Table of effective hole mass and volume per atom: crystals that contain fluorine

Logged here are 7 crystals that contain fluorine with their effective hole mass and volume per atom, computed at the PBEsol level using GPAW.

```json
[
  {"crystal": "K2HgCl2F2", "structure": "I4/mmm", "hole mass (mₑ)": 0.54, "volume per atom (Å³)": 26.5},
  {"crystal": "SrZnH2F2", "structure": "Cmmm", "hole mass (mₑ)": 0.39, "volume per atom (Å³)": 14.4},
  {"crystal": "Rb2KInF6", "structure": "Fm-3m", "hole mass (mₑ)": 2.11, "volume per atom (Å³)": 18.9},
  {"crystal": "BeCdF4", "structure": "Cmmm", "hole mass (mₑ)": 1.42, "volume per atom (Å³)": 11.1},
  {"crystal": "Rb2HgF4", "structure": "I4/mmm", "hole mass (mₑ)": 0.84, "volume per atom (Å³)": 20.6},
  {"crystal": "SrF2", "structure": "Pnma", "hole mass (mₑ)": 2.13, "volume per atom (Å³)": 14.5},
  {"crystal": "Cs2SiCl3F3", "structure": "Fmm2", "hole mass (mₑ)": 1.45, "volume per atom (Å³)": 25.7}
]
```

Effective hole mass runs from 0.39 mₑ for SrZnH2F2 up to 2.13 mₑ for SrF2. Sorting by effective hole mass does not bring the volume per atom into any recognisable order here.